## Calculated density, mean nearest-neighbour distance and band gap of crystals of space group Pnma that contain tellurium

For each of 7 crystals of space group Pnma that contain tellurium, the table records the density, mean nearest-neighbour distance and band gap as calculated with PBEsol in GPAW 26.7.0.

<table>
<tr><th>crystal</th><th>density (g/cm³)</th><th>mean nearest-neighbour distance (Å)</th><th>band gap (eV)</th></tr>
<tr><td>AlInTe2</td><td>5.483</td><td>2.7502</td><td>0.0</td></tr>
<tr><td>ZrTe</td><td>7.698</td><td>2.8493</td><td>0.0</td></tr>
<tr><td>LiHgTe</td><td>7.944</td><td>2.8493</td><td>0.0</td></tr>
<tr><td>K2Te3</td><td>4.241</td><td>3.0976</td><td>0.7</td></tr>
<tr><td>Rb2Te</td><td>3.709</td><td>3.5905</td><td>1.8</td></tr>
<tr><td>Cs2Te</td><td>4.335</td><td>3.7361</td><td>1.8</td></tr>
<tr><td>KNaTe</td><td>3.179</td><td>3.2396</td><td>2.0</td></tr>
</table>

On the whole, the mean nearest-neighbour distance is larger where the band gap is larger. Compared with Cs2Te, KNaTe has the larger band gap (2.0 eV against 1.8 eV) and yet the smaller mean nearest-neighbour distance (3.2396 Å against 3.7361 Å). At one end of the range stands Cs2Te, with a mean nearest-neighbour distance of 3.7361 Å. At the other stands AlInTe2, with 2.7502 Å.